This table collects maximum atomic spin moment and maximum gap near the Fermi level for 11 point defects in crystals that contain oxygen, all obtained from mBJ calculations in VASP. Structures: relaxed in advance with r2SCAN, not with the method used for these values.

```
crystal    crystal structure                                     defect  max. spin moment of an atom (μB)  max. gap near the Fermi level (eV)
CO2                 P4_12_12          Li interstitial, cell of 25 atoms                               0.3                               3.579
SrTiO3      cubic perovskite                 Mn-doped, cell of 40 atoms                               2.5                               2.474
ZnSiO3                   R-3                 In-doped, cell of 40 atoms                               0.1                               5.009
Li2TaSbO6                 R3                 Mo-doped, cell of 40 atoms                               0.8                               2.715
Ba2ZrSnO6             P4/mmm                                    16.7% N                               0.7                               2.035
Ta2O5                   C2/c  O vacancy (site 2 of 3), cell of 27 atoms                               0.0                               2.972
ZrHfGe2O8               P422                 Nb-doped, cell of 48 atoms                               0.9                               2.370
BiFeO3                   R3c                 Be-doped, cell of 40 atoms                               4.0                               1.699
ZrHfO4                  Pban                 In-doped, cell of 24 atoms                               0.1                               4.993
Sr3GeO5                P-43m                 Bi-doped, cell of 36 atoms                               0.2                               2.534
B6O                     R-3m                                      25% N                               0.4                               1.413
```

The maximum gap near the Fermi level ranges from 1.413 eV for B6O with 25% N to 5.009 eV for In-doped ZnSiO3. Crystals with a larger maximum atomic spin moment mostly have a smaller maximum gap near the Fermi level. One exception is Mn-doped SrTiO3 against B6O with 25% N: Mn-doped SrTiO3 has the larger maximum atomic spin moment (2.5 μB against 0.4 μB), yet its maximum gap near the Fermi level is larger (2.474 eV against 1.413 eV).